**Calculated Debye temperature and product of resistivity and mean free path of crystals that contain tungsten**

Data: Debye temperature and product of resistivity and mean free path of 10 crystals that contain tungsten, each value calculated in the unnamed code with PBEsol.

```
crystal  structure  elastic Debye temperature (K)  resistivity × mean free path (×10⁻¹⁶ Ω m²)
VW2N3          R32                         654.50                                        6.74
VWC         Pmn2_1                         549.96                                        9.85
Hf2WCN2       P3m1                         526.93                                       12.03
W2SiC        P-6m2                         516.19                                       15.22
HfWN          P3m1                         415.96                                       13.13
TiWN           R3m                         408.71                                       10.19
TaW2Mo3     P4/mmm                         399.95                                        7.92
VWC2           R3m                         366.35                                        8.83
HfWSi         I4mm                         323.99                                       17.85
Ti2TaW       F-43m                         272.75                                        4.54
```

No clear connection between the Debye temperature and the product of resistivity and mean free path can be seen here.